# Mean nearest-neighbour distance and band gap of sheets that contain tungsten

I calculated the mean nearest-neighbour distance and band gap of 9 sheets that contain tungsten with revPBE, using SIESTA 5.4.2, and collect the results in the table below.

```
crystal    mean nearest-neighbour distance (Å)  band gap (eV)
HfWTe2Se2                                 2.69           0.00
NbWSe2S2                                  2.50           0.00
TaWS4                                     2.45           0.00
TaNbW2S8                                  2.45           0.00
NbWS4                                     2.45           0.00
WMoS4                                     2.43           1.60
WMoS3O                                    2.26           1.29
WMoSO3                                    2.10           1.08
WMoO4                                     2.04           1.10
```

On the whole, the mean nearest-neighbour distance falls as the band gap rises: where the band gap is larger, the mean nearest-neighbour distance is mostly smaller. The trend breaks down for WMoS4 relative to WMoSO3. Its band gap is larger, at 1.60 eV against 1.08 eV, but its mean nearest-neighbour distance is larger, at 2.43 Å against 2.10 Å. In this set, the mean nearest-neighbour distance is largest for HfWTe2Se2 and smallest for WMoO4, at 2.69 Å and 2.04 Å respectively.